# Computed maximum atomic spin moments of crystals of space group P-4m2

Using the unnamed code with r2SCAN, we calculated the maximum atomic spin moments of 11 crystals of space group P-4m2. Here are the numbers. The crystal structures used here had been relaxed beforehand with PBEsol. The mean atomic mass in the table comes straight from the formula, not from the calculations.

| crystal | max. spin moment of an atom (μB) | mean atomic mass (u) |
|---|---|---|
| ZnNiO2 | 1.38 | 39.0 |
| ZnCoO2 | 2.31 | 39.1 |
| Cr3AgN | 2.47 | 55.6 |
| Mn3AgN | 3.07 | 57.3 |
| MnCo4Ni3 | 3.30 | 58.3 |
| In2Co3Ni3C2 | 1.17 | 60.7 |
| Gd2O3 | 6.83 | 72.5 |
| FeCo3Ni3Pt | 2.99 | 75.5 |
| MnZnTe2 | 4.22 | 93.9 |
| Y2MnFePb2 | 3.92 | 117.2 |
| Y2MnCoPb2 | 3.82 | 117.7 |

The maximum atomic spin moment and the mean atomic mass mostly move together here. A crystal with a larger maximum atomic spin moment usually also has a higher mean atomic mass. One exception is Cr3AgN compared with In2Co3Ni3C2: Cr3AgN has the larger maximum atomic spin moment of the two (2.47 μB against 1.17 μB), yet its mean atomic mass is lower (55.6 u against 60.7 u). Gd2O3 is another exception: its maximum atomic spin moment is larger than that of Y2MnCoPb2 (6.83 μB against 3.82 μB), yet its mean atomic mass is lower (72.5 u against 117.7 u). For the maximum atomic spin moment, the range runs from 1.17 μB for In2Co3Ni3C2 up to 6.83 μB for Gd2O3. The mean maximum atomic spin moment is 2.21 μB for the group of 4 crystals that contain nickel, against 3.81 μB outside that group.